Each of the 8 crystals of three elements in the table was calculated with r2SCAN+D3(BJ) in GPAW 26.7.0, and the columns give the resulting formation energy and band gap.

| crystal | structure | formation energy (eV/atom) | band gap (eV) |
|---|---|---|---|
| TaMo3S8 | P-6m2 | -1.114 | 0.000 |
| Ta3ReS8 | P-6m2 | -1.086 | 0.000 |
| Mo2SeS3 | P-3m1 | -0.987 | 0.382 |
| CaZn2As2 | P-3m1 | -0.808 | 0.932 |
| Sn3Se2S4 | C2/m | -0.546 | 1.208 |
| Al3SbAs2 | I-4m2 | -0.452 | 1.500 |
| MgCdTe2 | P-4m2 | -0.776 | 2.082 |
| ZnGa2S4 | I-42m | -0.955 | 2.519 |

- The formation energy ranges from -1.114 eV/atom for TaMo3S8 to -0.452 eV/atom for Al3SbAs2.
- Most crystals with a larger band gap also show a higher formation energy, although the pattern is not strict.
- ZnGa2S4 has a larger band gap than Sn3Se2S4 (2.519 eV against 1.208 eV), yet its formation energy is lower: -0.955 eV/atom against -0.546 eV/atom.